### Mean nearest-neighbour distance and density across crystals that contain platinum

Here we give the mean nearest-neighbour distance and density for 14 crystals that contain platinum. These are calculated values, obtained with PET-OMat-S in UPET. Keep in mind that the mean atomic mass is taken from the formula and is not an output of the calculations.

| crystal | mean atomic mass (u) | mean nearest-neighbour distance (Å) | density (g/cm³) |
|---|---|---|---|
| PdPt3 (Cu3Au type) | 173 | 2.80 | 18.5 |
| CdPt5As (P4/mmm) | 166 | 2.63 | 16.4 |
| CoPt (R-3m) | 127 | 2.65 | 15.5 |
| Co3Ni2Pt3 (Pmm2) | 110 | 2.57 | 14.3 |
| PtIrRuMo3 (Amm2) | 129 | 2.74 | 14.3 |
| Pt2SiGe (P4/mmm) | 123 | 2.66 | 12.9 |
| MnFe2PdPt2 (P4/mmm) | 111 | 2.69 | 12.9 |
| FeCoPtMo (P4/mmm) | 101 | 2.63 | 12.5 |
| TiPt (P4/nmm) | 121 | 2.62 | 12.4 |
| Al8Pt7Ru (Pm-3m) | 105 | 2.66 | 12.0 |
| NiPt4Mo2Si5 (Pm) | 98 | 2.44 | 10.9 |
| AlCo4Ni2Pt (R-3m) | 72 | 2.42 | 10.1 |
| CaCu3Pt4O12 (Im-3) | 60 | 2.00 | 9.1 |
| KPtS6I (P312) | 61 | 2.49 | 3.6 |

PdPt3 has the largest mean nearest-neighbour distance in the set, at 2.80 Å, while the smallest mean nearest-neighbour distance belongs to CaCu3Pt4O12, at 2.00 Å. Crystals with a larger mean nearest-neighbour distance tend to have a higher mean atomic mass as well, though not without exceptions.

The rule does not hold for every pair. Although MnFe2PdPt2 has the larger mean nearest-neighbour distance (2.69 Å, compared with 2.63 Å for CdPt5As), its mean atomic mass of 111 u is lower than the 166 u of CdPt5As. CdPt5As and Al8Pt7Ru have nearly the same mean nearest-neighbour distance (2.63 Å and 2.66 Å), but their mean atomic mass differs clearly: 166 u against 105 u.